Computed gap between filled and empty levels, maximum shift of a host atom and outward shift of the neighbours for a set of point defects in crystals that contain silicon

The table lists the gap between filled and empty levels, maximum shift of a host atom and outward shift of the neighbours of 6 point defects in crystals that contain silicon, calculated with PBEsol in Quantum ESPRESSO 7.5.

| crystal | crystal structure | defect | gap between filled and empty levels (eV) | max. shift of a host atom (Å) | mean outward shift of neighbours (Å) |
|---|---|---|---|---|---|
| Si2GeSn3 | P3m1 | Ge-on-Sn antisite (next to 3 Si and 1 Sn), cell of 24 atoms | 0.00 | 0.1 | -0.12 |
| HfSiS | P4/nmm | Hf vacancy, cell of 23 atoms | 0.00 | 0.1 | -0.01 |
| Si3Ge3N8 | P-6 | N vacancy (next to 3 Ge), cell of 27 atoms | 0.00 | 0.1 | -0.11 |
| Si5GeSn2 | Pmm2 | Si-on-Ge antisite, cell of 32 atoms | 0.06 | 0.0 | -0.04 |
| MgSiN2 | I-42d | Mg vacancy, cell of 31 atoms | 0.27 | 0.2 | 0.16 |
| BaTiSi3O9 | P-6c2 | Ti-on-Si antisite, cell of 28 atoms | 3.30 | 0.2 | 0.16 |

A larger outward shift of the neighbours mostly goes with a larger gap between filled and empty levels in these crystals. Counter to this, the Hf vacancy in HfSiS combines a larger outward shift of the neighbours than the Si-on-Ge antisite in Si5GeSn2 (-0.01 Å against -0.04 Å) with a smaller gap between filled and empty levels (0.00 eV against 0.06 eV). The 3 crystals that contain germanium have a mean gap between filled and empty levels of 0.02 eV, the remaining ones 1.19 eV.